Here we have 6 crystals of space group P-6m2 that contain chlorine. Their density, volume per atom and formation energy were computed with SevenNet-l3i5, using SevenNet. Unlike the other columns, the mean atomic mass needs no calculation, since the formula fixes it.

| crystal | density (g/cm³) | volume per atom (Å³) | formation energy (eV/atom) | mean atomic mass (u) |
|---|---|---|---|---|
| Cs6IClO2 | 3.99 | 41.294 | −1.33 | 99.2 |
| Sc2Ni2N3Cl3 | 3.87 | 15.272 | −0.62 | 35.6 |
| Sc2Mn2N3Cl3 | 3.66 | 15.802 | −0.91 | 34.8 |
| Ba2TlPCl2 | 4.37 | 36.811 | −1.44 | 96.8 |
| Sc2Co2N3Cl3 | 3.75 | 15.761 | −0.74 | 35.6 |
| Zn2PCl | 3.83 | 21.364 | −0.23 | 49.3 |

As a rule, crystals with a higher mean atomic mass here also have a larger volume per atom, though not every pair follows it. The tendency does not hold for Sc2Ni2N3Cl3 and Sc2Mn2N3Cl3. The mean atomic mass is 35.6 u for Sc2Ni2N3Cl3 and 34.8 u for Sc2Mn2N3Cl3, while the volume per atom is 15.272 Å³ and 15.802 Å³ respectively, so the volume per atom of Sc2Ni2N3Cl3 is smaller.

Not every crystal in this list is known to be makeable, and some exist only on paper. Calculations of this kind cannot settle that.